Band gap and density of crystals that contain nitrogen

Calculations with r2SCAN+D3(BJ) in the unnamed plane-wave code give the band gap and density of 18 crystals that contain nitrogen, collected in the table below.

| crystal | structure | band gap (eV) | density (g/cm³) |
|---|---|---|---|
| GaInN2 | Pmc2_1 | 0.89 | 6.672 |
| ScAlN2 | Cm | 1.20 | 4.240 |
| H10C14SNO | P2_1/c | 1.30 | 1.510 |
| Al2PN | Ima2 | 0.00 | 2.775 |
| AlB5PN5 | P3m1 | 0.00 | 2.522 |
| ZrHf2TiN2 | Amm2 | 0.00 | 9.921 |
| H4C9SN2 | C2/m | 0.69 | 1.698 |
| H4SeC9N2 | C2/m | 0.00 | 2.171 |
| YAl2B3N6 | P-6m2 | 0.00 | 3.122 |
| Ga3PN2 | Amm2 | 0.00 | 5.285 |
| CdH14C14N2Cl2O | P-1 | 2.11 | 1.830 |
| AlGa2N3 | Cm | 3.13 | 5.267 |
| HgH14C14N2Cl2O | P-1 | 2.16 | 2.231 |
| ScGaIn2N4 | I-4 | 1.92 | 5.929 |
| Sc4C3N | Pm-3m | 0.00 | 3.884 |
| AsNF2 | Cmc2_1 | 3.82 | 3.546 |
| Se3C4N5 | P-1 | 0.00 | 3.369 |
| GaInN2 | R-3m | 1.15 | 8.119 |

Knowing the density of a crystal here says little about its band gap. Although Ga3PN2 and AlGa2N3 share nearly the same density (5.285 g/cm³ and 5.267 g/cm³), they differ clearly in band gap, with 0.00 eV and 3.13 eV.